VASP was used with revTPSS for all entries. The table holds density, mean nearest-neighbour distance and band gap. It covers 7 crystals that contain aluminium.

| crystal | density (g/cm³) | mean nearest-neighbour distance (Å) | band gap (eV) |
|---|---|---|---|
| TaAl2 (fluorite) | 6.54 | 2.686 | 0.00 |
| AlAs (rock salt) | 4.68 | 2.625 | 0.00 |
| LiAlGe (half-Heusler) | 3.32 | 2.587 | 0.00 |
| AlIn4SbAs5P (Cm) | 5.06 | 2.560 | 0.20 |
| AlB3As4 (P-43m) | 4.66 | 2.162 | 0.82 |
| AlN (rock salt) | 4.08 | 2.028 | 4.74 |
| Mg2TaAlO6 (P4/mmm) | 5.18 | 1.990 | 1.76 |

The mean nearest-neighbour distance and the density show no clear relation in this table. Among these crystals, TaAl2 has the highest density. LiAlGe has the lowest one.